Here are calculated surface energy and band gap for 17 films with (100) faces that contain phosphorus. The calculations were done with PBEsol in VASP 6.6.1.

```
crystal          crystal structure    film  surface energy (J/m²)  band gap (eV)
AgP2(100)                   P2_1/c  11.3 Å                   0.41            1.0
Ga2InAs2P(100)                Imm2   4.0 Å                   0.54            1.4
Li3PS4(100)                  I-42m   5.5 Å                   0.48            2.7
Ga3In2As4P(100)              I-4m2   8.2 Å                   0.64            0.9
Fe3NiP2(100)                Pmn2_1   7.0 Å                   2.41            0.0
AlGa4As4P(100)               I-4m2   6.0 Å                   0.80            0.1
Al5Sb2P3(100)                I-4m2   4.1 Å                   0.64            1.1
Al3Sb2P(100)                  Imm2   8.4 Å                   0.67            0.9
WP2(100)                    Cmc2_1   9.5 Å                   2.64            0.0
BaCu2AsP(100)                 I4mm   4.1 Å                   0.79            0.0
GaIn4P5(100)                  Imm2   6.1 Å                   0.75            0.5
RuP(100)                      Pnma  11.0 Å                   2.48            0.0
Ga2InP3(100)                  Imm2   7.9 Å                   0.77            1.2
LaNiBP(100)                 P4/nmm   6.0 Å                   1.36            0.0
CrP2(100)                     C2/m   7.1 Å                   1.75            0.0
Ga5As2P3(100)                   C2  13.1 Å                   1.14            0.9
Nb2MnCrP2(100)              Pmn2_1   7.0 Å                   2.78            0.0
```

As a rule, the higher the surface energy, the smaller the band gap, although the trend is not strict. One exception is Ga2InP3(100): its surface energy is higher than that of Ga3In2As4P(100) (0.77 J/m² against 0.64 J/m²), yet its band gap is larger (1.2 eV against 0.9 eV). The highest surface energy in the table belongs to Nb2MnCrP2(100) (2.78 J/m²), the lowest to AgP2(100) (0.41 J/m²). Averaged over the 4 crystals that contain indium, the surface energy is 0.68 J/m², against 1.41 J/m² for the rest.